# Worked example: the formation energy, Fermi velocity and volume per atom of crystals of the CsCl type

Here we look at 6 crystals of the CsCl type. Their formation energy, Fermi velocity and volume per atom, as listed below, are results of calculations with PBEsol+SOC, performed in the unnamed code.

| crystal | formation energy (eV/atom) | mean Fermi velocity (×10⁵ m/s) | volume per atom (Å³) |
|---|---|---|---|
| ThP | -1.24 | 5.05 | 21.557 |
| ThAs | -1.14 | 4.53 | 23.359 |
| ThBi | -0.58 | 3.37 | 29.196 |
| ThSn | -0.46 | 3.11 | 27.924 |
| TlBi | 0.02 | 8.37 | 30.146 |
| ThSb | -0.85 | 3.79 | 27.582 |

There is a general tendency for the formation energy to be higher where the volume per atom is larger. The trend does not hold for ThBi and ThSn. Although the volume per atom of ThBi is larger (29.196 Å³ compared with 27.924 Å³), its formation energy of -0.58 eV/atom is lower than the -0.46 eV/atom of ThSn. The series ThP 21.557 Å³, ThAs 23.359 Å³, ThSb 27.582 Å³, ThBi 29.196 Å³ is instructive. Only one element changes, moving down a group of the periodic table, and the volume per atom rises at every step. The volume per atom ranges from 21.557 Å³ for ThP to 30.146 Å³ for TlBi.